**Summary of defect formation energy, maximum shift of a host atom and gap between filled and empty levels in point defects in crystals that contain sulfur**

Here we give calculated defect formation energy, maximum shift of a host atom and gap between filled and empty levels for 8 point defects in crystals that contain sulfur. All values come from r2SCAN+D3(BJ) runs in VASP 6.6.1.

| crystal | crystal structure | defect | defect formation energy (eV) | max. shift of a host atom (Å) | gap between filled and empty levels (eV) |
|---|---|---|---|---|---|
| HfSnS4 | P-3m1 | Sn-on-S antisite (next to 3 Sn), cell of 24 atoms | 2.6 | 0.137 | 0.000 |
| Mo2Se3S | P3m1 | Se-on-Mo antisite (next to 6 Se), cell of 24 atoms | 5.7 | 0.220 | 0.020 |
| HfPtSe2S2 | Pm | Pt-on-Hf antisite, cell of 24 atoms | 3.6 | 0.256 | 0.833 |
| GaIn3Se3S | P3m1 | Ga interstitial, cell of 33 atoms | 1.7 | 0.266 | 0.000 |
| Mo2TeSe2S | P3m1 | F interstitial, cell of 25 atoms | −0.3 | 0.327 | 0.000 |
| TiSnSeS3 | P3m1 | S vacancy (site 2 of 6), cell of 35 atoms | 2.0 | 0.677 | 0.111 |
| ZrHfS4 | P2/m | S interstitial, cell of 25 atoms | 1.4 | 1.092 | 1.390 |
| Mo2TeS3 | P3m1 | S interstitial, cell of 25 atoms | 1.4 | 1.314 | 0.000 |

In this set, the defect formation energy is highest for the Se-on-Mo antisite in Mo2Se3S (5.7 eV) and lowest for the F interstitial in Mo2TeSe2S (−0.3 eV). As the maximum shift of a host atom rises, the defect formation energy mostly drops, though not in every case. The S interstitial in ZrHfS4 runs against this trend: its maximum shift of a host atom is larger than that of the F interstitial in Mo2TeSe2S (1.092 Å against 0.327 Å), yet its defect formation energy, at 1.4 eV, is higher than the −0.3 eV of the F interstitial in Mo2TeSe2S.

Energies of the defects, all neutral, refer to exchange of atoms with the pure elements.